## Volume per atom and density computed for crystals of space group Cmcm that contain gold

Calculations with PET-MAD-S 1.6 in UPET 0.3.1 give the volume per atom and density of the 7 crystals of space group Cmcm that contain gold shown in the table. Note on the columns: the mean atomic mass is obtained from the formula, not from the calculations.

| crystal | mean atomic mass (u) | volume per atom (Å³) | density (g/cm³) |
|---|---|---|---|
| Ca2AuN | 73 | 19.764 | 6.12 |
| Au2SiP2 | 97 | 19.704 | 8.16 |
| K2AuSb | 99 | 34.034 | 4.84 |
| CsAu2Cl3 | 106 | 29.809 | 5.88 |
| AgAu2Sn | 155 | 19.521 | 13.20 |
| AuI | 162 | 29.032 | 9.26 |
| AgAu2 | 167 | 17.678 | 15.71 |

The volume per atom ranges from 17.678 Å³ for AgAu2 to 34.034 Å³ for K2AuSb. The density and the volume per atom tend to run in opposite directions: where the density is higher, the volume per atom is usually smaller. Compare AuI and Ca2AuN: the density is 9.26 g/cm³ for AuI and 6.12 g/cm³ for Ca2AuN, so AuI has the higher density. Its volume per atom, however, is larger: 29.032 Å³ against 19.764 Å³. The larger volume per atom of AuI would lower its density, but its mean atomic mass of 162 u, compared with 73 u for Ca2AuN, raises it by more. Hence AuI is the denser of the two.